### Data set: electron affinity, ionisation energy and band gap of films that contain gallium

Each row holds one of 10 films that contain gallium, with its electron affinity, ionisation energy and band gap as calculated by PBEsol in VASP 6.6.1.

\begin{tabular}{lrrrrr}
\hline
crystal & crystal structure & film & electron affinity (eV) & ionisation energy (eV) & band gap (eV) \\
\hline
Al3GaSb3P(010) & Cm & 10.6 Å & 4.439 & 4.9 & 0.468 \\
GaIn2P3(11-20) & P3m1 & 6.1 Å & 4.772 & 5.3 & 0.509 \\
Al2GaSb3(11-20) & P3m1 & 8.7 Å & 4.168 & 4.8 & 0.603 \\
AlGa2As3(100) & Imm2 & 10.1 Å & 4.386 & 5.1 & 0.688 \\
AlGaSbAs(11-20) & R3m & 8.3 Å & 4.171 & 4.9 & 0.750 \\
Ga2SeS2(010) & Cc & 13.1 Å & 4.601 & 6.0 & 1.431 \\
AlGa2InO6(100) & – & 13 Å, Al at the surface & 4.634 & 6.6 & 1.972 \\
Al2GaB3N6(10-10) & P31m & 8.6 Å & 2.516 & 5.1 & 2.615 \\
AlGaO3(100) & C2/m & 5.8 Å & 3.763 & 6.9 & 3.098 \\
Y3GaO6(0001) & – & 10 Å, Ga at the surface & 2.602 & 6.4 & 3.835 \\
\hline
\end{tabular}

The band gap and the ionisation energy tend to rise together: a larger band gap usually comes with a higher ionisation energy. The tendency does not hold for AlGaSbAs(11-20) and GaIn2P3(11-20). Although AlGaSbAs(11-20) has a larger band gap (0.750 eV, against 0.509 eV for GaIn2P3(11-20)), its ionisation energy of 4.9 eV is lower than the 5.3 eV of GaIn2P3(11-20). At 3.835 eV, the band gap of Y3GaO6(0001) is the largest in the table. Al3GaSb3P(010) sits at the other end with 0.468 eV.